## Point defects in crystals that contain germanium: distance to the site's neighbours and change in volume per atom

The table lists the distance to the site's neighbours and change in volume per atom of 10 point defects in crystals that contain germanium, calculated with r2SCAN+rVV10 in the unnamed plane-wave code.

<table>
<tr><th>crystal</th><th>crystal structure</th><th>defect</th><th>mean distance to neighbours (Å)</th><th>change in volume (%)</th></tr>
<tr><td>Ge3N4</td><td>P6_3/m</td><td>Mn-doped, cell of 42 atoms</td><td>1.8467</td><td>0.15</td></tr>
<tr><td>GeSe</td><td>Pnma</td><td>Si-doped, cell of 32 atoms</td><td>2.4562</td><td>−0.41</td></tr>
<tr><td>Si4GeSn</td><td>P3m1</td><td>As-doped, cell of 24 atoms</td><td>2.4791</td><td>0.50</td></tr>
<tr><td>Si2GeSn</td><td>Pm</td><td>Pb-doped, +1.5% biaxial strain in the (010) plane, cell of 32 atoms</td><td>2.6543</td><td>0.22</td></tr>
<tr><td>ZnCu2GeTe4</td><td>I-4</td><td>Au-doped, cell of 40 atoms</td><td>2.6760</td><td>0.12</td></tr>
<tr><td>GeSb4Te6S</td><td>P-3m1</td><td>Ti-doped, cell of 48 atoms</td><td>2.8719</td><td>−0.49</td></tr>
<tr><td>FeGe2</td><td>I4/mcm</td><td>As-doped, cell of 24 atoms</td><td>2.9115</td><td>0.96</td></tr>
<tr><td>Ge3Bi2Te6</td><td>Cm</td><td>Sb-doped, cell of 33 atoms</td><td>2.9608</td><td>0.67</td></tr>
<tr><td>Ge3I5Br</td><td>P3m1</td><td>8.33% In</td><td>3.0845</td><td>0.72</td></tr>
<tr><td>Ge2Sb2Te5</td><td>P-3m1</td><td>25% Pb</td><td>3.2412</td><td>−0.42</td></tr>
</table>

There is no evident relation between change in volume per atom and distance to the site's neighbours in these data. The largest distance to the site's neighbours belongs to Ge2Sb2Te5 with 25% Pb, the smallest to Mn-doped Ge3N4. The 4 crystals that contain tellurium have a mean distance to the site's neighbours of 2.9375 Å, the others one of 2.5720 Å.